The work function, surface energy and net spin moment per atom of 14 films with (001) faces have been calculated with PBEsol, using VASP 6.6.1. The results are collected in the following table.

```
crystal          crystal structure    film  work function (eV)  surface energy (J/m²)  net moment per atom (μB)
TiAu2(001)                  I4/mmm   8.5 Å               5.251                  1.931                       0.1
Ni2Cu3(001)                   C2/m  10.6 Å               4.808                  2.571                       0.1
Na2LiNi3O6(001)                P-1  12.4 Å               3.535                  0.531                       0.2
VO2(001)                  P4_2/mnm   5.6 Å               4.810                  1.247                       0.3
FeSi(001)                    P2_13   6.6 Å               4.588                  2.570                       0.3
V(001)                         bcc   5.9 Å               3.825                  2.885                       0.4
Fe2MoB4(001)                  Immm   6.2 Å               4.668                  2.770                       0.4
LaMnSi2(001)                  Cmcm   6.0 Å               3.620                  1.553                       0.6
Ni(001)                        fcc   8.7 Å               5.049                  2.628                       0.7
Cr3S4(001)                    C2/m  15.5 Å               5.012                  1.549                       1.1
CoPt(001)                     Pmma  18.2 Å               5.389                  2.112                       1.2
Co(001)                        fcc  13.8 Å               4.771                  2.960                       1.7
MnSe(001)                rock salt   7.9 Å               4.363                  0.423                       2.3
EuTe(001)                rock salt   9.6 Å               3.044                  0.419                       3.5
```

No clear relation between the net spin moment per atom and the surface energy is seen in this table.